Calculated values of volume per atom and formation energy for crystals of space group C2/m

Calculated volume per atom and formation energy of 7 crystals of space group C2/m are collected in the table. All values were obtained with PET-OMat-S in UPET 0.3.1.

```
crystal    volume per atom (Å³)  formation energy (eV/atom)
Ti3Al2N5                  9.210                       -1.48
NbV3Se8                  20.310                       -0.61
Pb6Se5S                  29.532                       -0.56
TaAsP                    17.403                       -0.52
Cd5Te4Se                 27.986                       -0.32
TaW7                     16.379                       -0.05
In2Ni3Bi2                19.986                       -0.03
```

In this table, the volume per atom and the formation energy vary largely independently of each other. Of the crystals in the table, Pb6Se5S has the largest volume per atom (29.532 Å³) and Ti3Al2N5 the smallest volume per atom (9.210 Å³). The 3 crystals that contain selenium have a mean volume per atom of 25.943 Å³, compared with 15.745 Å³ for the others.